### Calculated minimum direct gap and volume per atom of crystals that contain sulfur

The minimum direct gap and volume per atom of 8 crystals that contain sulfur are collected here. Each value is the result of a calculation with PBE+U in VASP. Whether all of these crystals can be made is not answered by such calculations. Some exist only on paper.

| crystal | minimum direct gap (eV) | volume per atom (Å³) |
|---|---|---|
| GaCuSeS (Cc) | 0.84 | 20.95 |
| Zn2SeS (P3m1) | 1.72 | 21.46 |
| Zn4Se3S (R3m) | 1.54 | 22.31 |
| Zn2TeS (R3m) | 0.46 | 24.38 |
| NaMn2InS4 (I-42m) | 2.29 | 25.14 |
| ZnPbSeS (P3m1) | 1.62 | 28.14 |
| MgPbS2 (P3m1) | 1.77 | 28.83 |
| Pb3Te2S (P-3m1) | 0.72 | 32.26 |

Knowing the minimum direct gap of a crystal here says little about its volume per atom. Among these crystals, Pb3Te2S has the largest volume per atom (32.26 Å³) and GaCuSeS the smallest volume per atom (20.95 Å³). The mean volume per atom is 29.74 Å³ for the 3 crystals that contain lead and 22.85 Å³ for all others.